Computed elastic constant C12, minimum optical phonon frequency, shear modulus and Debye temperature of crystals of two elements

We calculated the elastic constant C12, minimum optical phonon frequency, shear modulus and Debye temperature of 8 crystals of two elements with PBEsol in Quantum ESPRESSO 7.5. The table reports the results.

<table>
<tr><th>crystal</th><th>C12 (GPa)</th><th>min. optical phonon at Γ (cm⁻¹)</th><th>shear modulus (GPa)</th><th>elastic Debye temperature (K)</th></tr>
<tr><td>Sc2Fe (I4/mcm)</td><td>78.9</td><td>−54.39</td><td>22.1</td><td>284.50</td></tr>
<tr><td>AlPt7 (Fm-3m)</td><td>232.6</td><td>50.07</td><td>79.1</td><td>274.96</td></tr>
<tr><td>Ta2Cu (P4/mmm)</td><td>139.8</td><td>52.02</td><td>52.9</td><td>255.72</td></tr>
<tr><td>Si5Sn (P3m1)</td><td>51.9</td><td>64.74</td><td>45.9</td><td>443.29</td></tr>
<tr><td>Nb3Os (Pm-3n)</td><td>142.4</td><td>127.36</td><td>96.1</td><td>374.55</td></tr>
<tr><td>AgMo3 (Cu3Au type)</td><td>215.7</td><td>156.26</td><td>97.8</td><td>405.69</td></tr>
<tr><td>Ni3Ge (Cu3Au type)</td><td>171.9</td><td>172.82</td><td>99.7</td><td>487.11</td></tr>
<tr><td>TiMo2 (I4/mmm)</td><td>107.1</td><td>223.71</td><td>94.6</td><td>442.55</td></tr>
</table>

Of all crystals in the table, AlPt7 has the highest elastic constant C12, at 232.6 GPa. The lowest elastic constant C12 belongs to Si5Sn, at 51.9 GPa. Where the elastic constant C12 is higher, the shear modulus is usually higher too. One exception is AlPt7. Its elastic constant C12 of 232.6 GPa exceeds the 142.4 GPa of Nb3Os, but its shear modulus (79.1 GPa) is lower than that of Nb3Os (96.1 GPa). With an elastic constant C12 of 139.8 GPa, Ta2Cu is close to Nb3Os at 142.4 GPa. Its shear modulus of 52.9 GPa, however, lies well apart from the 96.1 GPa of Nb3Os.

The table lists imaginary phonon frequencies as negative numbers. Where such a number appears, the structure is not stable in the form considered.